# Comparing crystals that contain cobalt by volume per atom and formation energy

This page gives calculated volume per atom and formation energy for 10 crystals that contain cobalt. The calculations were done in VASP at the PBEsol level.

```json
[
  {"crystal": "SrZrCo2O6 (P4/mmm)", "volume per atom (Å³)": 9.97, "formation energy (eV/atom)": -2.0121},
  {"crystal": "AlCo5Si4 (P4/mmm)", "volume per atom (Å³)": 10.61, "formation energy (eV/atom)": -0.5826},
  {"crystal": "Fe2CoNi2 (P4/n)", "volume per atom (Å³)": 10.82, "formation energy (eV/atom)": 0.0452},
  {"crystal": "Mn3GaCo4 (I4/mmm)", "volume per atom (Å³)": 11.12, "formation energy (eV/atom)": -0.1033},
  {"crystal": "CoNiRu (I4mm)", "volume per atom (Å³)": 11.36, "formation energy (eV/atom)": 0.1373},
  {"crystal": "Co3Ir (P-6m2)", "volume per atom (Å³)": 11.61, "formation energy (eV/atom)": 0.0765},
  {"crystal": "Co2Rh3Ru (C2/m)", "volume per atom (Å³)": 12.50, "formation energy (eV/atom)": 0.1021},
  {"crystal": "CoNi2RuSi8 (P4mm)", "volume per atom (Å³)": 13.26, "formation energy (eV/atom)": -0.4841},
  {"crystal": "Co2PtRu2Si10 (R3m)", "volume per atom (Å³)": 14.04, "formation energy (eV/atom)": -0.4728},
  {"crystal": "Co2NiSe4 (C2/m)", "volume per atom (Å³)": 15.65, "formation energy (eV/atom)": -0.3487}
]
```

CoNiRu comes out with the highest formation energy, at 0.1373 eV/atom, while SrZrCo2O6 has the lowest formation energy, at −2.0121 eV/atom. For these crystals, knowing the volume per atom tells you little about the formation energy.